**Formation energy, density, minimum direct gap and effective hole mass in crystals of four elements, computed values**

Calculated values only: formation energy, density, minimum direct gap and effective hole mass of 10 crystals of four elements, obtained with the unnamed plane-wave code at the r2SCAN level.

| crystal | formation energy (eV/atom) | density (g/cm³) | minimum direct gap (eV) | hole mass (mₑ) |
|---|---|---|---|---|
| HfCd2SnO6 (R3) | −2.20 | 8.17 | 2.60 | 2.51 |
| Pb8Te4SeS3 (R-3m) | −0.58 | 7.87 | 0.87 | 0.14 |
| MgPb2TeSe2 (Immm) | −0.79 | 7.10 | 1.66 | 0.20 |
| LuScAl2O6 (I-42m) | −3.46 | 6.42 | 3.50 | 1.19 |
| Ca2LaTaO6 (C2/m) | −3.34 | 5.76 | 4.15 | 2.27 |
| Li2TaNbO6 (P4/m) | −2.76 | 5.63 | 2.87 | 1.72 |
| Cs3La3Si2Br4 (Cc) | −1.32 | 3.99 | 0.88 | 1.81 |
| Al2Ga2InP5 (Imm2) | −0.57 | 3.59 | 1.74 | 0.32 |
| Al4SbAs2P (Cm) | −0.53 | 3.58 | 1.34 | 0.27 |
| MgZnH3F (Amm2) | −0.83 | 3.14 | 2.66 | 0.66 |

Of all entries, Al4SbAs2P has the highest formation energy (−0.53 eV/atom) and LuScAl2O6 the lowest (−3.46 eV/atom). Crystals with a higher formation energy mostly have a smaller minimum direct gap, though not in every case. Al2Ga2InP5 and Cs3La3Si2Br4 go against this: Al2Ga2InP5 has the higher formation energy (−0.57 eV/atom against −1.32 eV/atom), yet its minimum direct gap is larger, 1.74 eV against 0.88 eV.